**Calculated density and volume per atom for crystals of space group Pmmn that contain oxygen**

We ran PET-MAD-S 1.6 calculations in UPET on 8 crystals of space group Pmmn that contain oxygen, and what you see in the table are the resulting density and volume per atom. You get the mean atomic mass straight from the formula, so it isn't a calculated result.

| crystal | mean atomic mass (u) | density (g/cm³) | volume per atom (Å³) |
|---|---|---|---|
| ZrSnO4 | 46 | 6.65 | 11.395 |
| Ta2O5 | 63 | 7.59 | 13.803 |
| Nb2O5 | 38 | 4.50 | 14.019 |
| CdCo2O4 | 42 | 6.61 | 10.562 |
| MgCu2O3 | 33 | 5.56 | 9.927 |
| ZrHfO4 | 56 | 8.24 | 11.208 |
| MgCo2O4 | 29 | 5.17 | 9.453 |
| HfTiO4 | 48 | 7.63 | 10.535 |

For density, the two ends are ZrHfO4 at 8.24 g/cm³ and Nb2O5 at 4.50 g/cm³. Now compare mean atomic mass with density: crystals with a higher mean atomic mass mostly have a higher density too. Against the trend, Ta2O5 has a higher mean atomic mass than ZrHfO4, 63 u against 56 u, and a density that is lower, 7.59 g/cm³ against 8.24 g/cm³. So Ta2O5 has heavier atoms than ZrHfO4 and is still less dense. Density is the mean atomic mass divided by the volume per atom, and the volume per atom of Ta2O5, 13.803 Å³, is well above the 11.208 Å³ of ZrHfO4. That explains it.